For 7 point defects in crystals that contain oxygen, the defect formation energy and outward shift of the neighbours were calculated with SevenNet-l3i5 using SevenNet and are given below.

\begin{tabular}{lrrrr}
\hline
crystal & crystal structure & defect & defect formation energy (eV) & mean outward shift of neighbours (Å) \\
\hline
GaInO3 & P6\_3/mmc & In-on-Ga antisite, cell of 30 atoms & 1.079 & 0.14 \\
Na2AlGaO4 & Pc & O vacancy (site 4 of 4), cell of 31 atoms & 4.452 & -0.26 \\
SiGe2SnO8 & Cmmm & Ge vacancy, cell of 23 atoms & 10.272 & 0.13 \\
AlInO3 & R32 & O vacancy (4-fold site), cell of 39 atoms & 3.626 & -0.09 \\
Si3GeO8 & C2 & Si vacancy (site 2 of 2), cell of 23 atoms & 15.227 & -0.20 \\
SiO2 & C2/c & O vacancy (site 3 of 5), cell of 23 atoms & 6.500 & -0.17 \\
AlGaO3 & R3c & Ga vacancy, cell of 39 atoms & 8.560 & 0.15 \\
\hline
\end{tabular}

In the present data, the outward shift of the neighbours and the defect formation energy are not related in any evident way. With 15.227 eV, the defect formation energy of the Si vacancy in Si3GeO8 is the highest in the table. That of the In-on-Ga antisite in GaInO3, 1.079 eV, is the lowest. Defect energies are stated for neutral defects, with atoms exchanged with the pure elements.